### Ionisation energy, electron affinity and band gap of sheets that contain nitrogen

The table lists ionisation energy, electron affinity and band gap for 8 sheets that contain nitrogen, all calculated at the HSE06@PBE level with GPAW. Geometries come from an earlier relaxation with rev-vdW-DF2.

<table>
<tr><th>crystal</th><th>form</th><th>ionisation energy (eV)</th><th>electron affinity (eV)</th><th>band gap (eV)</th></tr>
<tr><td>Ge2NCl</td><td>2 layers</td><td>5.721</td><td>4.4</td><td>1.35</td></tr>
<tr><td>Ge2BrN</td><td>2 layers</td><td>5.481</td><td>4.1</td><td>1.35</td></tr>
<tr><td>Ge2IN</td><td>single layer</td><td>5.438</td><td>4.1</td><td>1.36</td></tr>
<tr><td>AsN</td><td>2 layers</td><td>5.466</td><td>3.1</td><td>2.39</td></tr>
<tr><td>MoSiH4N2</td><td>single layer</td><td>7.002</td><td>3.9</td><td>3.07</td></tr>
<tr><td>InB2N3</td><td>2 layers</td><td>6.264</td><td>2.6</td><td>3.63</td></tr>
<tr><td>LiH2NO3</td><td>2 layers</td><td>6.929</td><td>2.5</td><td>4.44</td></tr>
<tr><td>BN</td><td>turned 180°, B over N</td><td>6.664</td><td>0.9</td><td>5.77</td></tr>
</table>

In general, the band gap falls as the electron affinity rises, with a few departures. Not every pair fits. MoSiH4N2 has 3.9 eV for the electron affinity and AsN has 3.1 eV, but the band gap of MoSiH4N2 (3.07 eV) is larger than that of AsN (2.39 eV).